# Crystals of space group I-42d that contain arsenic: minimum direct gaps

We calculated the minimum direct gaps of 9 crystals of space group I-42d that contain arsenic. The method was HSE06@PBE, and the program was GPAW. Structural relaxation was done separately, using PBEsol. Unlike the other columns, the mean atomic mass is not computed. It is fixed by the composition.

```
crystal  mean atomic mass (u)  minimum direct gap (eV)
In2AsP                   83.9                    0.798
ZnGeAs2                  72.0                    0.917
MgSnAs2                  73.2                    1.163
CdSiAs2                  72.6                    1.336
MgGeAs2                  61.7                    1.405
BeSiAs2                  46.7                    1.627
MgSiAs2                  50.6                    1.753
ZnSiAs2                  60.8                    1.755
GaAlAs2                  61.6                    2.000
```

Of all crystals listed, GaAlAs2 has the largest minimum direct gap (2.000 eV). In2AsP has the smallest minimum direct gap (0.798 eV). Mean atomic mass and minimum direct gap tend to move in opposite directions. Where the mean atomic mass is higher, the minimum direct gap is usually smaller. An example against the trend is GaAlAs2. Its mean atomic mass of 61.6 u exceeds the 46.7 u of BeSiAs2. Its minimum direct gap of 2.000 eV is nonetheless larger than that of BeSiAs2, which is 1.627 eV. Compare MgGeAs2 and GaAlAs2. Their mean atomic masses are 61.7 u and 61.6 u, nearly equal. Their minimum direct gaps are 1.405 eV and 2.000 eV, clearly different.